Listed are 10 crystals of three elements with their formation energy, density and volume per atom, as calculated by vdW-DF-cx in SIESTA.

```
crystal	structure	formation energy (eV/atom)	density (g/cm³)	volume per atom (Å³)
Ba2SnO4	I4/mmm	-2.60	6.49	16.7
Li2SnPb	P4/mmm	-0.32	6.58	21.4
Mg5CdSe6	P3m1	-1.17	3.61	27.1
V2MnFe	P4/mmm	-0.25	7.66	11.5
BeSnS2	P4mm	-0.38	4.07	19.6
NbWSi4	Amm2	-0.21	7.50	14.4
CdPbS2	Cm	-0.63	6.91	23.0
MgSiP2	Pna2_1	-0.41	2.22	21.3
Pt3Te2Se4	P3m1	-0.29	9.65	22.1
GaAuBi2	P4/mmm	0.11	11.73	24.2
```

Crystals with a higher formation energy tend to have a higher density as well, though not without exceptions. One departure from this is found for MgSiP2 compared with Ba2SnO4. The formation energy is higher for MgSiP2 (−0.41 eV/atom against −2.60 eV/atom), but the density is lower (2.22 g/cm³ against 6.49 g/cm³). Averaged over the 3 crystals that contain tin, the formation energy is −1.10 eV/atom. For the remaining crystals the average is −0.41 eV/atom.